The table covers 8 crystals that contain thorium. Their mean nearest-neighbour distance, electronic permittivity and band gap were obtained from calculations with r2SCAN in the unnamed code.

```
crystal	structure	mean nearest-neighbour distance (Å)	electronic relative permittivity	band gap (eV)
ThTi2O6	C2/m	1.937	5.052	3.4
ThZrTiO6	Cm	1.999	4.582	3.7
ThZr2O6	C2/m	2.068	4.166	5.0
ThPbBr6	P-31c	2.874	3.951	3.6
Th2Pb2IBr11	P1	2.885	4.026	3.5
ThPbI2Br4	Cc	2.931	4.246	3.3
ThPbI5Br	Cc	3.031	4.768	2.8
ThPbI6	P-31c	3.101	4.958	2.7
```

Across the table, the band gap largely falls as the mean nearest-neighbour distance rises. Compare ThZr2O6 and ThTi2O6: mean nearest-neighbour distance 2.068 Å and 1.937 Å, band gap 5.0 eV and 3.4 eV. Despite the larger mean nearest-neighbour distance, ThZr2O6 has the larger band gap.